We calculated the maximum zone-centre phonon frequency without LO shift, effective electron mass and refractive index of 13 crystals that contain tin with PBEsol in VASP, and the results are listed below.

```
crystal	structure	max. phonon at Γ, no LO shift (cm⁻¹)	electron mass (mₑ)	long-wavelength refractive index
GeSnO4	Pnc2	746	0.2	2.191
CaSnO3	cubic perovskite	741	0.2	2.045
HfSn3O8	I-42m	714	0.2	2.291
SiGe2SnO8	Pmmm	882	0.2	2.065
SnSiO4	Pmn2_1	863	0.3	2.018
Mg2SnO4	P-3m1	720	0.3	1.934
HfSnO3	P4mm	583	0.3	2.532
Rb2SnBr4Cl2	I4/mmm	288	0.4	1.838
SnO2	Fddd	937	0.4	1.739
Si2SnCO8	Immm	953	0.4	2.187
Mg2SiSnO6	Cm	940	0.4	1.852
Rb4SnS4	P-43m	325	0.4	1.918
SnSiO4	P-6m2	1179	0.5	1.504
```

A higher refractive index mostly goes with a smaller effective electron mass in this table, although the trend is not strict. Si2SnCO8 goes against this: its refractive index is higher than that of Mg2SnO4 (2.187 against 1.934), yet its effective electron mass is larger (0.4 mₑ against 0.3 mₑ). HfSnO3 is a further exception. Its refractive index is higher than that of CaSnO3 (2.532 against 2.045), yet its effective electron mass is larger than that of CaSnO3 (0.3 mₑ against 0.2 mₑ). Compare GeSnO4 with Si2SnCO8: the refractive index is almost equal, 2.191 against 2.187, while the effective electron mass is 0.2 mₑ against 0.4 mₑ.